# Calculated effective hole mass and formation energy for crystals that contain cadmium

Calculated values of effective hole mass and formation energy follow for 14 crystals that contain cadmium. Method: PBEsol. Program: GPAW 26.7.0.

```
crystal	structure	hole mass (mₑ)	formation energy (eV/atom)
ZnCdTeSe	Pmm2	0.1	-0.48
Cd6Te5Se	Cm	0.1	-0.40
Cd3TeSeS	Cc	0.1	-0.51
ZnCd3Te4	Cm	0.2	-0.37
MgCd5Te3Se3	P3m1	0.2	-0.53
MgZn3Cd4Te8	I-4m2	0.2	-0.43
ZnCd4Se3S2	Imm2	0.2	-0.61
Zn2Cd4Se3S3	Pm	0.2	-0.62
Cd4SeS3	P-43m	0.2	-0.62
Cd2SiGeP4	I-4	0.2	-0.16
CdS	wurtzite	0.3	-0.64
MgZn2CdS4	I-42m	0.4	-0.92
MgCd3Te2SeS	Pmm2	0.5	-0.62
Mg5Cd3S8	Cmm2	0.6	-1.13
```

- Cd2SiGeP4 has the highest formation energy in the table, at -0.16 eV/atom. Mg5Cd3S8 has the lowest, at -1.13 eV/atom.
- The trend is negative. Crystals whose formation energy is higher usually show a smaller effective hole mass.
- The trend fails for Cd2SiGeP4 and Cd3TeSeS. Of the two, Cd2SiGeP4 has the higher formation energy, at -0.16 eV/atom against -0.51 eV/atom. Yet its effective hole mass of 0.2 mₑ is larger than the 0.1 mₑ of Cd3TeSeS.
- ZnCd3Te4 and ZnCdTeSe are another exception. ZnCd3Te4 has the higher formation energy (-0.37 eV/atom against -0.48 eV/atom), but its effective hole mass is larger (0.2 mₑ against 0.1 mₑ).
- Mean formation energy: -0.71 eV/atom for the 8 crystals that contain sulfur, -0.40 eV/atom for the rest.
- A similar formation energy does not mean a similar effective hole mass. ZnCd4Se3S2 and MgCd3Te2SeS show -0.61 eV/atom and -0.62 eV/atom, but 0.2 mₑ and 0.5 mₑ.